### Crystals that contain calcium: effective hole mass, effective electron mass and mean nearest-neighbour distance

For 12 crystals that contain calcium, the effective hole mass, effective electron mass and mean nearest-neighbour distance were computed at the r2SCAN level in the unnamed code and are listed here. Unlike the other columns, the mean atomic mass followed directly from the formula.

| crystal | structure | hole mass (mₑ) | mean atomic mass (u) | electron mass (mₑ) | mean nearest-neighbour distance (Å) |
|---|---|---|---|---|---|
| BaCa3Sb2O | I4mm | 0.3 | 74 | 0.22 | 2.776 |
| CaZn3F8 | Pm-3m | 2.1 | 32 | 0.45 | 2.195 |
| SrCaTi2O6 | Cmmm | 1.2 | 32 | 0.61 | 2.066 |
| BaCaHfTiO6 | F-43m | 1.2 | 50 | 0.68 | 2.149 |
| SrCaCd4P4 | C2/m | 0.2 | 70 | 0.13 | 2.708 |
| CaWS4 | I4_1/a | 1.3 | 59 | 0.87 | 2.324 |
| CaZn5O6 | P3m1 | 1.0 | 39 | 0.24 | 1.984 |
| CaCu2Te2 | P-3m1 | 0.3 | 84 | 0.42 | 2.739 |
| CaMgGe | half-Heusler | 1.0 | 46 | 0.36 | 2.927 |
| Ca2H3NO6 | P-62m | 3.4 | 16 | 1.97 | 1.312 |
| CaMgSi2P4 | I-4 | 0.5 | 31 | 0.40 | 2.354 |
| SrCaO2 | P-3m1 | 0.9 | 40 | 0.76 | 2.476 |

On the whole, the effective hole mass tended to be larger where the effective electron mass was larger. An exception to this was found in CaCu2Te2 compared with CaZn5O6: 0.42 mₑ against 0.24 mₑ for the effective electron mass, which is larger for CaCu2Te2, but 0.3 mₑ against 1.0 mₑ for the effective hole mass, which is smaller for CaCu2Te2. At the top of the range for effective hole mass was Ca2H3NO6 with 3.4 mₑ. At the bottom was SrCaCd4P4 with 0.2 mₑ.